### The mean nearest-neighbour distance and density of crystals that contain molybdenum

None of the numbers below were measured. The mean nearest-neighbour distance and density of these 9 crystals that contain molybdenum were calculated with PET-OMat-S in UPET 0.3.1. One property here is not a result of the calculations at all: the mean atomic mass follows from the formula alone.

| crystal | structure | mean nearest-neighbour distance (Å) | density (g/cm³) | mean atomic mass (u) |
|---|---|---|---|---|
| WMoC2 | Pmm2 | 2.203 | 12.018 | 76.0 |
| TaNbMo2 | Cmmm | 2.771 | 11.429 | 116.4 |
| RuMo | C2 | 2.649 | 11.050 | 98.5 |
| FeMoGe2 | P2_1 | 2.444 | 8.530 | 74.3 |
| Ti3Cu5Mo2 | P3m1 | 2.649 | 7.559 | 65.3 |
| NbMoO4 | P2_1/c | 2.033 | 6.123 | 42.1 |
| MoSiO4 | Cmmm | 1.847 | 5.260 | 31.3 |
| TiMoSi4 | P2/c | 2.517 | 5.132 | 42.7 |
| Nb2MoO8 | Cmm2 | 1.858 | 4.236 | 37.3 |

Look down the table and a trend appears: crystals whose density is higher usually have a mean atomic mass that is higher. WMoC2 and TaNbMo2 go against this trend. WMoC2 has the higher density (12.018 g/cm³ against 11.429 g/cm³), yet its mean atomic mass is lower, at 76.0 u against 116.4 u. Why is TaNbMo2 less dense than WMoC2 when its atoms are heavier? The larger volume per atom, 16.92 Å³ against 10.49 Å³, explains it. Density is simply mean atomic mass divided by volume per atom, and here the volume wins. WMoC2 has the highest density in the table, at 12.018 g/cm³, and Nb2MoO8 the lowest, at 4.236 g/cm³. Split the table in two. The 3 crystals that contain oxygen average 5.206 g/cm³ in density, the others 9.286 g/cm³.